Calculations with AM05, carried out in Quantum ESPRESSO, provide the maximum atomic spin moment and density of states near the Fermi level of the 8 crystals that contain cobalt listed below. Structural relaxation was carried out in advance with PBEsol, not with the method used for the values reported here. The mean atomic mass is included for reference. It is determined by the formula, not by the calculations.

| crystal | structure | max. spin moment of an atom (μB) | DOS within 0.2 eV of the Fermi level (states/eV per atom) | mean atomic mass (u) |
|---|---|---|---|---|
| CoNiPt2 | R3m | 1.96 | 1.1 | 126.9 |
| Co3Cu3Pt2 | P4mm | 1.83 | 0.9 | 94.7 |
| CoCuPt2 | R3m | 1.92 | 0.8 | 128.2 |
| Co3RuSi4 | R3 | 0.00 | 0.7 | 48.8 |
| CrCo2Si | Heusler | 1.83 | 0.6 | 49.5 |
| ZrGaCo2 | Heusler | 0.53 | 0.6 | 69.7 |
| CaCo2O6 | P-31m | 1.12 | 0.6 | 28.2 |
| Fe2CoCuB4 | Imm2 | 0.83 | 0.5 | 34.7 |

In general, crystals with a larger maximum atomic spin moment also have a higher mean atomic mass, although the relation is not strict. One exception is CaCo2O6, compared with Co3RuSi4. Although the maximum atomic spin moment of CaCo2O6 is larger (1.12 μB against 0.00 μB), its mean atomic mass (28.2 u) is lower than that of Co3RuSi4 (48.8 u). The maximum atomic spin moment ranges from 0.00 μB for Co3RuSi4 to 1.96 μB for CoNiPt2. Averaged over the 3 crystals that contain platinum, the maximum atomic spin moment is 1.90 μB. For the others, the average is 0.86 μB.